Static permittivity and electronic permittivity of crystals of space group I-4 that contain oxygen

Using VASP 6.6.1 with PBEsol, the static permittivity and electronic permittivity were calculated for 9 crystals of space group I-4 that contain oxygen. The table below shows what came out. One point to remember is that some of these crystals exist only on paper. Calculations of this kind do not show whether they can all be made.

```
crystal,static relative permittivity,electronic relative permittivity
SiGeSn2O8,19,4.79
SrW2PbO8,15,4.37
ZrHfSi2O8,15,4.46
NaAgRe2O8,8,4.16
GaNO4,7,3.13
GeCO4,6,3.11
RbKTc2O8,6,2.78
AlNO4,5,2.74
ScAsO4,5,2.44
```

There is a tendency in the table: where the electronic permittivity is higher, the static permittivity is usually higher as well. It is a tendency, not a strict law, so some crystals may not follow it.